Results for crystals that contain iodine: elastic constant C13, elastic constant C33 and elastic constant C44

The table lists the elastic constant C13, elastic constant C33 and elastic constant C44 of 8 crystals that contain iodine, calculated with PET-OMat-S in UPET 0.3.1. Unlike the other columns, the mean atomic mass requires no calculation beyond the formula.

```json
[
  {"crystal": "Cs2LuAuI6", "structure": "P4/mmm", "mean atomic mass (u)": 139.92, "C13 (GPa)": 4.86, "C33 (GPa)": 8, "C44 (GPa)": 0.5},
  {"crystal": "V2Se8I", "structure": "I422", "mean atomic mass (u)": 78.23, "C13 (GPa)": 4.23, "C33 (GPa)": 60, "C44 (GPa)": 2.2},
  {"crystal": "Rb2InAuI6", "structure": "P4/mmm", "mean atomic mass (u)": 124.41, "C13 (GPa)": 12.34, "C33 (GPa)": 28, "C44 (GPa)": 5.5},
  {"crystal": "Cs2CdSnI6", "structure": "P4/m", "mean atomic mass (u)": 125.83, "C13 (GPa)": 17.60, "C33 (GPa)": 25, "C44 (GPa)": 5.6},
  {"crystal": "Cs2InAuI6", "structure": "P4/mmm", "mean atomic mass (u)": 133.90, "C13 (GPa)": 11.21, "C33 (GPa)": 26, "C44 (GPa)": 5.8},
  {"crystal": "CuAuI2", "structure": "P3m1", "mean atomic mass (u)": 128.58, "C13 (GPa)": 28.12, "C33 (GPa)": 67, "C44 (GPa)": 11.2},
  {"crystal": "NaLaAsI", "structure": "P4/mmm", "mean atomic mass (u)": 90.93, "C13 (GPa)": 11.51, "C33 (GPa)": 64, "C44 (GPa)": 12.8},
  {"crystal": "Ti4P2IBr", "structure": "P-6m2", "mean atomic mass (u)": 57.53, "C13 (GPa)": 48.49, "C33 (GPa)": 162, "C44 (GPa)": 66.4}
]
```

Of all entries, Ti4P2IBr reaches the highest elastic constant C44 (66.4 GPa), while Cs2LuAuI6 shows the lowest (0.5 GPa). Ranking the crystals by elastic constant C44 and by elastic constant C33 gives broadly similar orders, with a higher elastic constant C44 usually meaning a higher elastic constant C33. Cs2CdSnI6 departs from this tendency: its elastic constant C44 is higher than that of V2Se8I (5.6 GPa against 2.2 GPa), yet its elastic constant C33 is lower (25 GPa against 60 GPa).